Data set on crystals of three elements, with Debye temperature, band gap and density

This entry records Debye temperature, band gap and density of 17 crystals of three elements. The values were calculated with r2SCAN, using VASP.

```json
[
  {"crystal": "CsCdI3 (cubic perovskite)", "elastic Debye temperature (K)": 142, "band gap (eV)": 0.15, "density (g/cm³)": 4.86},
  {"crystal": "Cd4Te3Se (Amm2)", "elastic Debye temperature (K)": 165, "band gap (eV)": 0.83, "density (g/cm³)": 5.63},
  {"crystal": "CdSiSb2 (I-42d)", "elastic Debye temperature (K)": 236, "band gap (eV)": 0.54, "density (g/cm³)": 5.24},
  {"crystal": "GaIn5As6 (P31m)", "elastic Debye temperature (K)": 260, "band gap (eV)": 0.18, "density (g/cm³)": 5.51},
  {"crystal": "GeSnSe2 (P4/mmm)", "elastic Debye temperature (K)": 287, "band gap (eV)": 0.00, "density (g/cm³)": 5.86},
  {"crystal": "CdSnP2 (I-42d)", "elastic Debye temperature (K)": 291, "band gap (eV)": 0.78, "density (g/cm³)": 4.77},
  {"crystal": "SrPt2O6 (P-31m)", "elastic Debye temperature (K)": 306, "band gap (eV)": 0.00, "density (g/cm³)": 7.47},
  {"crystal": "MgNi2Sb (Heusler)", "elastic Debye temperature (K)": 341, "band gap (eV)": 0.00, "density (g/cm³)": 7.67},
  {"crystal": "NiCuO2 (Pmmm)", "elastic Debye temperature (K)": 386, "band gap (eV)": 0.00, "density (g/cm³)": 6.23},
  {"crystal": "Ta2NbP3 (P-3m1)", "elastic Debye temperature (K)": 410, "band gap (eV)": 0.00, "density (g/cm³)": 9.40},
  {"crystal": "LuWO4 (Cmmm)", "elastic Debye temperature (K)": 431, "band gap (eV)": 0.00, "density (g/cm³)": 9.26},
  {"crystal": "Sc3PbC (Pm-3m)", "elastic Debye temperature (K)": 448, "band gap (eV)": 0.00, "density (g/cm³)": 6.23},
  {"crystal": "KTaO3 (Cmmm)", "elastic Debye temperature (K)": 453, "band gap (eV)": 2.64, "density (g/cm³)": 6.63},
  {"crystal": "V2FeW (Heusler)", "elastic Debye temperature (K)": 469, "band gap (eV)": 0.00, "density (g/cm³)": 10.87},
  {"crystal": "Al3GaOs2 (C2)", "elastic Debye temperature (K)": 470, "band gap (eV)": 0.57, "density (g/cm³)": 10.60},
  {"crystal": "Al2RhRu (P4/mmm)", "elastic Debye temperature (K)": 560, "band gap (eV)": 0.00, "density (g/cm³)": 8.12},
  {"crystal": "Y2HfB6 (R-3m)", "elastic Debye temperature (K)": 764, "band gap (eV)": 0.00, "density (g/cm³)": 6.86}
]
```

Of the crystals listed, Y2HfB6 had the highest Debye temperature, 764 K, and CsCdI3 the lowest Debye temperature, 142 K. A tendency showed between Debye temperature and density: the two mostly rose together. Y2HfB6 and Ta2NbP3 did not fit the tendency. Y2HfB6 had the higher Debye temperature, 764 K against 410 K, and still the lower density, 6.86 g/cm³ against 9.40 g/cm³.